The table lists the minimum optical phonon frequency, maximum zone-centre phonon frequency without LO shift and mean nearest-neighbour distance of 8 crystals of space group P-3m1 that contain phosphorus. All values were calculated with PET-OMAD-S in UPET 0.3.1.

| crystal | min. optical phonon at Γ (cm⁻¹) | max. phonon at Γ, no LO shift (cm⁻¹) | mean nearest-neighbour distance (Å) |
|---|---|---|---|
| TaNb2P3 | −71.41 | 376.8 | 2.49 |
| In6Sb5P | 31.21 | 164.1 | 2.94 |
| BaCd2P2 | 67.19 | 254.3 | 2.76 |
| CaCd2P2 | 75.11 | 249.5 | 2.67 |
| Ti3Mo3P4C2 | 83.04 | 567.0 | 2.34 |
| AlIn2P3 | 90.20 | 256.3 | 2.62 |
| HfCu2P2 | 103.57 | 369.0 | 2.35 |
| Mg3P2 | 155.49 | 336.6 | 2.58 |

The maximum zone-centre phonon frequency without LO shift generally decreases with increasing mean nearest-neighbour distance. This holds for most, though not necessarily all, of the crystals. The trend does not hold for TaNb2P3 and HfCu2P2. TaNb2P3 has a larger mean nearest-neighbour distance than HfCu2P2 (2.49 Å and 2.35 Å). Its maximum zone-centre phonon frequency without LO shift of 376.8 cm⁻¹ is still higher than the 369.0 cm⁻¹ of HfCu2P2.

The phonon frequencies below follow the usual convention. Imaginary frequencies are written with a negative sign. Any such frequency indicates that the structure is unstable in this form.